## Computed mean nearest-neighbour distance and surface energy of films with (010) faces that contain molybdenum

This memo covers 13 films with (010) faces that contain molybdenum. For each, mean nearest-neighbour distance and surface energy were calculated with MACE-MPA-0, using MACE.

| crystal | crystal structure | film | mean nearest-neighbour distance (Å) | surface energy (J/m²) |
|---|---|---|---|---|
| TaMo(010) | Cmmm | 7.0 Å | 2.75 | 2.718 |
| W5Mo(010) | Cmmm | 20.2 Å | 2.73 | 3.215 |
| W3Mo(010) | Cmmm | 6.7 Å | 2.73 | 3.154 |
| TaMo5(010) | Cmmm | 13.5 Å | 2.72 | 2.924 |
| Nb2WMo2(010) | Fmm2 | 9.1 Å | 2.72 | 2.586 |
| WMo(010) | Cmme | 6.7 Å | 2.71 | 3.045 |
| W2MoSi6(010) | Fmmm | 15.7 Å | 2.58 | 2.221 |
| W3Mo2Si10(010) | Fmmm | 7.8 Å | 2.57 | 2.311 |
| Zr3Ru2MoSi3(010) | Amm2 | 5.9 Å | 2.56 | 2.296 |
| W2MoSi5Ge(010) | Cm | 4.6 Å | 2.55 | 1.776 |
| W3MoSi8(010) | Cmmm | 3.9 Å | 2.49 | 2.189 |
| ZrMo2N3(010) | Cmc2_1 | 22.5 Å | 2.17 | 1.518 |
| Zr2NbMoC4(010) | C2/m | 6.4 Å | 2.12 | 2.639 |

The trend is positive. Crystals whose mean nearest-neighbour distance is larger usually show a higher surface energy. Compare W2MoSi6(010) and Zr2NbMoC4(010). Mean nearest-neighbour distance: 2.58 Å and 2.12 Å. Surface energy: 2.221 J/m² and 2.639 J/m². So W2MoSi6(010) has the larger mean nearest-neighbour distance but the lower surface energy. The same kind of exception occurs for TaMo(010) and WMo(010). TaMo(010) has the larger mean nearest-neighbour distance, 2.75 Å compared with 2.71 Å. Its surface energy, however, is lower, 2.718 J/m² compared with 3.045 J/m².